### Calculated defect formation energy and outward shift of the neighbours for point defects in crystals that contain sulfur

Here are the defect formation energy and outward shift of the neighbours for 14 point defects in crystals that contain sulfur. All values were calculated with PET-OMat-S+D3(BJ), using UPET 0.3.1.

```
crystal     crystal structure                                                                 defect  defect formation energy (eV)  mean outward shift of neighbours (Å)
Sn2SeS3                     –                                     S vacancy, sheet, cell of 35 atoms                         1.822                                 0.081
ZnS                       R3m                             Zn vacancy (site 6 of 7), cell of 41 atoms                         3.833                                −0.100
W2SeS3                    R3m                              W vacancy (next to 6 S), cell of 23 atoms                         6.170                                −0.023
SnS2                CdI2 type  S vacancy, −1.2% biaxial strain in the (0001) plane, cell of 26 atoms                         2.040                                 0.025
Mo2Se3S                  P3m1                             Se vacancy (site 3 of 3), cell of 23 atoms                         3.108                                 0.000
W4Se7S                   P3m1                       Se-on-W antisite (site 1 of 4), cell of 36 atoms                         4.633                                 0.119
ZrTi2S6                 P-3m1                              S vacancy (site 1 of 3), cell of 35 atoms                         3.373                                 0.039
Sn3SeS5                  P3m1                       Se-on-S antisite (site 1 of 5), cell of 36 atoms                         0.283                                 0.028
Bi4Te3S3                   Cm                              S vacancy (site 2 of 3), cell of 29 atoms                         2.372                                −0.056
HfSeS                    P2/m                                     S-on-Se antisite, cell of 24 atoms                        −0.550                                −0.027
PtSnTe2S2                  Cm                                           Pt vacancy, cell of 23 atoms                         1.895                                −0.160
PtSnS4                  P-3m1                             S vacancy (next to 3 Pt), cell of 23 atoms                         2.296                                 0.032
W2Mo2Se5S3               P3m1                      S-on-Mo antisite (next to 6 Se), cell of 36 atoms                         4.469                                 0.071
CsGaS2                   C2/c                                           Cs vacancy, cell of 31 atoms                         3.411                                 0.022
```

The defect formation energy does not follow the outward shift of the neighbours in any obvious pattern here. The W vacancy in W2SeS3 has the highest defect formation energy in the table, 6.170 eV, and the S-on-Se antisite in HfSeS the lowest, −0.550 eV. All defects here are neutral. Their energies refer to atoms exchanged with the pure elements.